### How crystals that contain gallium compare: density and mean nearest-neighbour distance

UPET was used to compute the density and mean nearest-neighbour distance of 11 crystals that contain gallium with PET-OMat-S. The table collects the results. No calculation went into the mean atomic mass. The formula determines it.

```
crystal	mean atomic mass (u)	density (g/cm³)	mean nearest-neighbour distance (Å)
LiGaSi (half-Heusler)	34.9	3.4	2.54
Al3GaAs2P2 (R3m)	45.3	3.4	2.41
Y2Sc4GaN7 (R3m)	37.5	5.1	2.29
SrZrGa2Pb2 (Amm2)	122.1	7.4	2.97
SrCaGa2H2F8 (I4/mmm)	30.1	3.6	1.95
Al2GaIn2P5 (Cm)	50.8	3.7	2.42
Sc3GaN4 (Imma)	32.6	4.8	2.18
Al5GaP6 (Pmm2)	32.5	2.6	2.38
DyGa5Co (P4/mmm)	81.4	7.8	2.62
Ga4InSb5 (R3m)	100.3	5.3	2.71
GaInSbAs (P222_1)	95.3	5.3	2.63
```

At the top for mean nearest-neighbour distance stands SrZrGa2Pb2, with 2.97 Å. At the bottom stands SrCaGa2H2F8, with 1.95 Å. In most cases, the crystal with the larger mean nearest-neighbour distance also has the higher mean atomic mass. LiGaSi and Al3GaAs2P2 go against the trend. The mean nearest-neighbour distance is 2.54 Å for LiGaSi and 2.41 Å for Al3GaAs2P2. But the mean atomic mass is 34.9 u for LiGaSi and 45.3 u for Al3GaAs2P2, so it is lower for LiGaSi.